**Density of states near the Fermi level and lattice parameter a of crystals of space group P3m1 that contain selenium**

For 9 crystals of space group P3m1 that contain selenium the calculated density of states near the Fermi level and lattice parameter a are given below. The calculations used rev-vdW-DF2 and were run in VASP 6.6.1. Unlike the other columns, the mean atomic mass is taken from the formula rather than calculated. Calculations of this kind do not show whether all of these crystals can be made. Some of them exist only on paper.

```
crystal     DOS within 0.2 eV of the Fermi level (states/eV per atom)  a (Å)  mean atomic mass (u)
MoSnSe3S                                                        0.394  3.403                    81
ReMoSeS3                                                        0.532  3.237                    76
PtMoTeSe3                                                       0.576  3.488                   109
TiNbTeSe3                                                       0.873  3.523                    84
Cd2SnTeSe2                                                      0.141  4.199                   105
NbWSe2S2                                                        0.476  3.311                    83
NbPtTe2Se2                                                      0.544  3.740                   117
PdTeSe                                                          0.458  3.931                   104
TiWSe3S                                                         0.336  3.347                    83
```

Broadly, a higher mean atomic mass comes with a larger lattice parameter a in this table, although the pattern is not strict. PtMoTeSe3 and PdTeSe go against this tendency. PtMoTeSe3 has the higher mean atomic mass (109 u against 104 u), yet its lattice parameter a is smaller (3.488 Å against 3.931 Å).